# Data brief: minimum direct gap, ionisation energy and electron affinity of films with (110) faces

The table lists the minimum direct gap, ionisation energy and electron affinity of 6 films with (110) faces, calculated with HSE06 in VASP. The calculations used structures relaxed beforehand with PBE.

| crystal | crystal structure | film | minimum direct gap (eV) | ionisation energy (eV) | electron affinity (eV) |
|---|---|---|---|---|---|
| NaBr(110) | rock salt | 10.6 Å | 4.723 | 6.804 | 2.08 |
| CsI(110) | CsCl type | 9.9 Å | 4.192 | 5.597 | 1.40 |
| ZnGeP2(110) | I-42d | 7.8 Å | 1.797 | 5.771 | 4.39 |
| YScN2(110) | P4/mmm | 4.7 Å | 1.465 | 3.421 | 1.96 |
| HgTe(110) | zinc blende | 7.1 Å | 1.318 | 5.414 | 4.10 |
| Sn4PbTe5(110) | I4/mmm | 6.4 Å | 1.102 | 4.293 | 3.19 |

Where the minimum direct gap was larger, the ionisation energy was usually higher too. CsI(110) (minimum direct gap 4.192 eV, ionisation energy 5.597 eV) and ZnGeP2(110) (minimum direct gap 1.797 eV, ionisation energy 5.771 eV) did not fit: the crystal with the larger minimum direct gap had the lower ionisation energy.